## Crystals that contain gallium: mean nearest-neighbour distance, minimum direct gap and density

I calculated the mean nearest-neighbour distance, minimum direct gap and density of 16 crystals that contain gallium with LDA in SIESTA, and the table below lists the results. The mean atomic mass is not a result of the calculations. It follows from the formula.

```json
[
  {"crystal": "AlGa2Sb2As (P3m1)", "mean atomic mass (u)": 80.81, "mean nearest-neighbour distance (Å)": 2.5383, "minimum direct gap (eV)": 0.3, "density (g/cm³)": 5.1},
  {"crystal": "GaCuS2 (I-42d)", "mean atomic mass (u)": 49.35, "mean nearest-neighbour distance (Å)": 2.2585, "minimum direct gap (eV)": 1.1, "density (g/cm³)": 4.6},
  {"crystal": "GaAlN2 (R-3m)", "mean atomic mass (u)": 31.18, "mean nearest-neighbour distance (Å)": 2.0433, "minimum direct gap (eV)": 2.7, "density (g/cm³)": 5.9},
  {"crystal": "YGaN2 (Cm)", "mean atomic mass (u)": 46.66, "mean nearest-neighbour distance (Å)": 2.0259, "minimum direct gap (eV)": 1.4, "density (g/cm³)": 5.6},
  {"crystal": "GaIn2Se3 (P1)", "mean atomic mass (u)": 89.38, "mean nearest-neighbour distance (Å)": 2.5137, "minimum direct gap (eV)": 0.3, "density (g/cm³)": 5.6},
  {"crystal": "GaSbS3 (C2/m)", "mean atomic mass (u)": 57.53, "mean nearest-neighbour distance (Å)": 2.4048, "minimum direct gap (eV)": 1.5, "density (g/cm³)": 4.4},
  {"crystal": "YAl2GaN4 (Cm)", "mean atomic mass (u)": 33.58, "mean nearest-neighbour distance (Å)": 1.9277, "minimum direct gap (eV)": 2.9, "density (g/cm³)": 4.6},
  {"crystal": "MgGaInO4 (R3m)", "mean atomic mass (u)": 38.98, "mean nearest-neighbour distance (Å)": 1.9759, "minimum direct gap (eV)": 2.3, "density (g/cm³)": 5.6},
  {"crystal": "Sc2GaInSe6 (R3)", "mean atomic mass (u)": 74.83, "mean nearest-neighbour distance (Å)": 2.6073, "minimum direct gap (eV)": 0.4, "density (g/cm³)": 5.4},
  {"crystal": "AlGa2Sb3 (Imm2)", "mean atomic mass (u)": 88.62, "mean nearest-neighbour distance (Å)": 2.6369, "minimum direct gap (eV)": 0.5, "density (g/cm³)": 5.2},
  {"crystal": "ScGaIn2N4 (R3m)", "mean atomic mass (u)": 50.04, "mean nearest-neighbour distance (Å)": 2.2239, "minimum direct gap (eV)": 1.4, "density (g/cm³)": 7.4},
  {"crystal": "Ga3AsP2 (I-4m2)", "mean atomic mass (u)": 57.67, "mean nearest-neighbour distance (Å)": 2.3706, "minimum direct gap (eV)": 1.4, "density (g/cm³)": 4.6},
  {"crystal": "Ga2Au2TeS3 (C2)", "mean atomic mass (u)": 94.65, "mean nearest-neighbour distance (Å)": 2.3572, "minimum direct gap (eV)": 1.0, "density (g/cm³)": 7.1},
  {"crystal": "YGaN2 (R-3m)", "mean atomic mass (u)": 46.66, "mean nearest-neighbour distance (Å)": 2.2362, "minimum direct gap (eV)": 2.1, "density (g/cm³)": 6.7},
  {"crystal": "Ga2AsP (Cm)", "mean atomic mass (u)": 61.34, "mean nearest-neighbour distance (Å)": 2.3701, "minimum direct gap (eV)": 1.2, "density (g/cm³)": 4.8},
  {"crystal": "Ga2AsP (I-42d)", "mean atomic mass (u)": 61.34, "mean nearest-neighbour distance (Å)": 2.3742, "minimum direct gap (eV)": 1.2, "density (g/cm³)": 4.8}
]
```

As a rough rule, a higher mean atomic mass comes with a larger mean nearest-neighbour distance in these crystals. Ga2Au2TeS3 and GaSbS3 do not fit the trend: mean atomic mass 94.65 u against 57.53 u, yet mean nearest-neighbour distance 2.3572 Å against 2.4048 Å, so the mean nearest-neighbour distance of Ga2Au2TeS3 is smaller. GaIn2Se3 and Sc2GaInSe6 likewise do not fit. I get a higher mean atomic mass for GaIn2Se3 (89.38 u) than for Sc2GaInSe6 (74.83 u), and still the mean nearest-neighbour distance of GaIn2Se3 (2.5137 Å) is smaller than that of Sc2GaInSe6 (2.6073 Å). Some of these crystals exist only on paper, and nothing in these calculations tells me whether they can be made.